# Crystals that contain tin: calculated mean nearest-neighbour distance, density and density of states near the Fermi level

For 9 crystals that contain tin, the mean nearest-neighbour distance, density and density of states near the Fermi level were calculated with AM05 using SIESTA 5.4.2, and the results are collected in the following table. Of the quantities in the table, the mean atomic mass is the one that follows from the formula rather than from a calculation.

| crystal | structure | mean nearest-neighbour distance (Å) | density (g/cm³) | mean atomic mass (u) | DOS within 0.2 eV of the Fermi level (states/eV per atom) |
|---|---|---|---|---|---|
| Ni4GeSn | P-6m2 | 2.417 | 9.355 | 71 | 0.6 |
| SiGe2Sn | R3m | 2.477 | 4.790 | 73 | 0.0 |
| SiSn | I-4m2 | 2.762 | 5.773 | 73 | 0.4 |
| SnS | WC type | 2.908 | 5.212 | 75 | 0.2 |
| CuSn | CsCl type | 2.867 | 8.343 | 91 | 0.4 |
| SnSb2Te2S2 | I-4m2 | 2.841 | 5.808 | 97 | 0.4 |
| CuAg2Sn | I-4m2 | 2.847 | 9.833 | 99 | 0.2 |
| LaSn3 | Cu3Au type | 3.368 | 7.609 | 124 | 0.6 |
| CaTl2Sn | P4/mmm | 3.349 | 8.627 | 142 | 0.5 |

On the whole, the mean nearest-neighbour distance follows the mean atomic mass, with crystals of higher mean atomic mass mostly showing a larger mean nearest-neighbour distance. A counterexample is provided by SnSb2Te2S2, whose mean atomic mass of 97 u is higher than the 75 u of SnS, while its mean nearest-neighbour distance of 2.841 Å is smaller than that of SnS, which is 2.908 Å. Of the crystals listed, LaSn3 has the largest mean nearest-neighbour distance (3.368 Å), while the smallest mean nearest-neighbour distance belongs to Ni4GeSn (2.417 Å).